The formation energy, net spin moment per atom and volume per atom of crystals of space group Cmmm that contain iridium

This table collects calculated formation energy, net spin moment per atom and volume per atom for 6 crystals of space group Cmmm that contain iridium. The calculations were carried out in VASP 6.6.1 with PBEsol. The mean atomic mass was not calculated but simply worked out from each formula.

| crystal | formation energy (eV/atom) | net moment per atom (μB) | volume per atom (Å³) | mean atomic mass (u) |
|---|---|---|---|---|
| NbV2IrO8 | -2.1744 | 0.094 | 10.4 | 43 |
| Co5Ir | 0.0469 | 1.323 | 11.0 | 81 |
| FeIr2Sn3 | -0.1281 | 0.288 | 18.9 | 133 |
| Al4CoPtIr2 | -0.8537 | 0.113 | 13.1 | 93 |
| MnIr5 | -0.1050 | 0.297 | 13.7 | 169 |
| Fe2CoIr | 0.0142 | 1.843 | 11.9 | 91 |

- In most cases a larger volume per atom goes with a higher mean atomic mass.
- One exception concerns FeIr2Sn3 and MnIr5. The volume per atom is larger for FeIr2Sn3 (18.9 Å³) than for MnIr5 (13.7 Å³), while the mean atomic mass of FeIr2Sn3, at 133 u, is lower than that of MnIr5, at 169 u.
- The volume per atom ranges from 10.4 Å³ for NbV2IrO8 up to 18.9 Å³ for FeIr2Sn3.